Below are 11 tin-doped crystals with their density of states near the Fermi level and substitution energy, all computed with r2SCAN using VASP.

```
crystal   crystal structure                      defect  DOS within 0.4 eV of the Fermi level (states/eV per atom)  substitution energy (eV)
Cu3SbSe4              I-42m  Sn-doped, cell of 32 atoms                                                        0.3                     -0.96
Ti2CuSb3              P-4m2  Sn-doped, cell of 24 atoms                                                        0.7                      0.69
AgPt3            Cu3Au type  Sn-doped, cell of 32 atoms                                                        0.8                     -1.35
Ti2InN             P6_3/mmc  Sn-doped, cell of 32 atoms                                                        0.5                      0.11
Al5Mo                P6_322  Sn-doped, cell of 36 atoms                                                        0.2                      1.31
Al3Ni2                P-3m1  Sn-doped, cell of 30 atoms                                                        0.3                      0.77
TaNb5N6                  Cm  Sn-doped, cell of 36 atoms                                                        0.2                      5.54
Al3Cu                P4/mmm  Sn-doped, cell of 32 atoms                                                        0.3                      0.92
YAl2            cubic Laves  Sn-doped, cell of 24 atoms                                                        0.4                      0.10
LaRhGe3                I4mm  Sn-doped, cell of 25 atoms                                                        0.3                      0.33
MgB2                 P6/mmm  Sn-doped, cell of 72 atoms                                                        0.2                      2.53
```

In this table, a higher substitution energy usually comes with a lower density of states near the Fermi level. The tendency fails for Sn-doped Ti2CuSb3 compared with Sn-doped Cu3SbSe4. Its substitution energy is higher (0.69 eV against -0.96 eV), but its density of states near the Fermi level is higher (0.7 states/eV per atom against 0.3 states/eV per atom). No crystal in the table exceeds Sn-doped TaNb5N6 in substitution energy (5.54 eV), and none falls below Sn-doped AgPt3 (-1.35 eV).